**Comparison of point defects in crystals that contain niobium by outward shift of the neighbours, maximum shift of a host atom and defect formation energy**

We calculated the outward shift of the neighbours, maximum shift of a host atom and defect formation energy for 12 point defects in crystals that contain niobium using PET-MAD-S 1.6 in UPET, and the results are gathered in the table.

```
crystal     crystal structure                                             defect  mean outward shift of neighbours (Å)  max. shift of a host atom (Å)  defect formation energy (eV)
TaNbN2                  P-6m2                        N vacancy, cell of 47 atoms                                -0.043                          0.060                         1.599
TaNb3C4                 Pm-3m                       Nb vacancy, cell of 31 atoms                                -0.024                          0.048                         4.015
Nb3Ga                   Pm-3n                       Ga vacancy, cell of 31 atoms                                 0.000                          0.026                         2.729
TaNbAl6                  Cmmm  Ta-on-Al antisite (site 2 of 3), cell of 32 atoms                                 0.002                          0.042                         1.339
Ti4TaNbRu6               I4mm  Ta-on-Ti antisite (site 3 of 4), cell of 24 atoms                                 0.005                          0.023                         0.998
Nb5C2N3                 P-6m2                  N-on-C antisite, cell of 40 atoms                                 0.009                          0.020                        -2.231
Ti2NbAlC2                P3m1  Nb-on-Ti antisite (site 4 of 4), cell of 48 atoms                                 0.023                          0.032                         0.615
ZrTa2Nb3N6                 Cm  Zr-on-Ta antisite (site 1 of 2), cell of 36 atoms                                 0.050                          0.058                        -1.324
Ti4NbN5                  C2/m         Ti vacancy (site 1 of 2), cell of 29 atoms                                 0.066                          0.105                         2.852
Nb7MoN8                  Pmm2         Nb vacancy (site 5 of 5), cell of 31 atoms                                 0.073                          0.074                         1.893
TaNbC2                  P-3m1                       Ta vacancy, cell of 31 atoms                                 0.074                          0.360                         5.446
NbSeS                       –         Se-on-Nb antisite, sheet, cell of 36 atoms                                 0.191                          0.325                         4.297
```

There is a general tendency for a higher defect formation energy to go with a larger maximum shift of a host atom. Do not expect it to hold for every pair. The trend does not hold for the Ga vacancy in Nb3Ga compared with the Zr-on-Ta antisite in ZrTa2Nb3N6. Although the Ga vacancy in Nb3Ga has the higher defect formation energy, 2.729 eV against -1.324 eV, its maximum shift of a host atom of 0.026 Å is smaller than the 0.058 Å of the Zr-on-Ta antisite in ZrTa2Nb3N6.

The Nb vacancy in TaNb3C4 is another exception. Its defect formation energy is higher than that of the Nb vacancy in Nb7MoN8 (4.015 eV against 1.893 eV), yet its maximum shift of a host atom, at 0.048 Å, is smaller than the 0.074 Å of the Nb vacancy in Nb7MoN8. The maximum shift of a host atom spans a range from 0.020 Å for the N-on-C antisite in Nb5C2N3 up to 0.360 Å for the Ta vacancy in TaNbC2, which mark the smallest and largest values in the set. These are neutral defects. Any atom added or removed is taken from or given to the pure element.